## A table of Young's modulus, maximum zone-centre phonon frequency without LO shift, bulk modulus and mean nearest-neighbour distance for crystals that contain carbon

Calculated Young's modulus, maximum zone-centre phonon frequency without LO shift, bulk modulus and mean nearest-neighbour distance are given for 15 crystals that contain carbon, using PET-OMat-S as implemented in UPET.

| crystal | Young's modulus (GPa) | max. phonon at Γ, no LO shift (cm⁻¹) | bulk modulus (GPa) | mean nearest-neighbour distance (Å) |
|---|---|---|---|---|
| PtSnPb4C4 (P3m1) | 53 | 527.5 | 79.4 | 2.338 |
| ScVAlC (P-6m2) | 174 | 580.8 | 110.8 | 2.313 |
| Ta3Si3C5 (Cm) | 304 | 857.3 | 220.2 | 1.932 |
| Nb3P2C (R32) | 256 | 398.0 | 198.6 | 2.450 |
| Zn2Ni6C (Fm-3m) | 202 | 657.0 | 179.4 | 2.034 |
| Ti8CN7 (Cmmm) | 410 | 639.5 | 274.0 | 2.122 |
| La4C2N5 (C2/m) | 182 | 1100.6 | 134.7 | 1.918 |
| Ta2NbC3 (P-62c) | 314 | 747.3 | 251.7 | 2.147 |
| Ta6AlSiC4 (P-6m2) | 345 | 644.1 | 232.1 | 2.291 |
| Mn6AlCuC2 (P4/mmm) | 191 | 718.0 | 130.6 | 2.063 |
| ZrNbC (P2/m) | 214 | 621.6 | 159.2 | 2.217 |
| CrMoC2 (R-3m) | 344 | 668.1 | 252.1 | 2.099 |
| Ti2RuC2N (P-3m1) | 321 | 670.4 | 271.8 | 2.139 |
| TiNb2CN2 (P-3m1) | 350 | 617.5 | 267.5 | 2.174 |
| Al2CO (P-4m2) | 250 | 785.8 | 150.0 | 1.942 |

- Among all entries, Nb3P2C has the largest mean nearest-neighbour distance at 2.450 Å, while La4C2N5 has the smallest at 1.918 Å.
- Where the mean nearest-neighbour distance is larger, the maximum zone-centre phonon frequency without LO shift is usually lower.
- This does not hold for Ta2NbC3 and Zn2Ni6C: Ta2NbC3 has the larger mean nearest-neighbour distance (2.147 Å against 2.034 Å), but its maximum zone-centre phonon frequency without LO shift is higher (747.3 cm⁻¹ against 657.0 cm⁻¹).